The table lists the bulk modulus, minimum optical phonon frequency and shear modulus of 8 elemental crystals, all calculated with Tersoff in LAMMPS 22 Jul 2025.

```
crystal        bulk modulus (GPa)  min. optical phonon at Γ (cm⁻¹)  shear modulus (GPa)
Si (Cmcm)                      83                            60.57                   36
Ge (Ia-3)                      72                           112.55                   38
Ge (I4/mmm)                    68                           155.28                   42
Ge (P4_32_12)                  33                            53.02                   22
Si (I4/mmm)                    89                           227.70                   39
Si (Ia-3)                      96                           178.42                   42
Si (R-3)                       91                           142.50                   40
Ge (Cmcm)                      63                            28.32                   32
```

At 96 GPa, the bulk modulus of Si (Ia-3) is the highest in the table. At the other end stands Ge (P4_32_12), whose bulk modulus of 33 GPa is the lowest. The bulk modulus and the minimum optical phonon frequency largely go together: a higher bulk modulus usually comes with a higher minimum optical phonon frequency. Si (Cmcm) and Ge (I4/mmm) provide a counterexample. The bulk modulus of Si (Cmcm) is higher (83 GPa against 68 GPa), but the minimum optical phonon frequency of Si (Cmcm) is lower (60.57 cm⁻¹ against 155.28 cm⁻¹). Among the crystals, 4 contain silicon. Their bulk modulus averages 90 GPa, while that of the others averages 59 GPa.